**Table: volume per atom, Fermi velocity and density of states near the Fermi level, crystals that contain ruthenium**

For each of 16 crystals that contain ruthenium, the volume per atom, Fermi velocity and density of states near the Fermi level were calculated with r2SCAN, using GPAW, and are entered in the table.

```
crystal     structure  volume per atom (Å³)  mean Fermi velocity (×10⁵ m/s)  DOS within 0.2 eV of the Fermi level (states/eV per atom)
Nb2PtRu        P4/mmm                16.041                            4.53                                                       0.74
NbRu        CsCl type                15.827                            3.23                                                       1.50
NbRu           P4/mmm                15.822                            4.80                                                       1.11
ScGa2Ru       Heusler                15.272                            5.75                                                       0.40
CuRu2        fluorite                14.765                            3.60                                                       1.49
CuRu2Sn       Heusler                14.719                            4.01                                                       0.97
TaVRu2         P4/mmm                14.646                            3.68                                                       0.87
RuMo          WC type                14.568                            5.26                                                       0.85
PtRu             R-3m                14.460                            4.46                                                       1.38
AlRu2Mo       Heusler                14.122                            2.49                                                       0.93
Ru2P     antifluorite                14.023                            4.88                                                       1.23
IrRu           P4/mmm                13.896                            7.13                                                       0.89
TiAlRu2        P4/mmm                13.867                            3.95                                                       0.60
VRu3       Cu3Au type                13.552                            4.57                                                       1.13
CoIrRuW          Pmmm                13.407                            5.16                                                       0.45
Ru2N             R-3m                11.036                            4.40                                                       1.04
```

The largest volume per atom in the table is that of Nb2PtRu (16.041 Å³), the smallest that of Ru2N (11.036 Å³). Sorting by Fermi velocity does not put the volume per atom in any recognisable order. For the 3 entries that contain niobium, the mean volume per atom comes to 15.897 Å³, against 14.026 Å³ for the others. PtRu and Ru2N have nearly the same Fermi velocity (4.46 ×10⁵ m/s and 4.40 ×10⁵ m/s) but clearly different volumes per atom (14.460 Å³ and 11.036 Å³).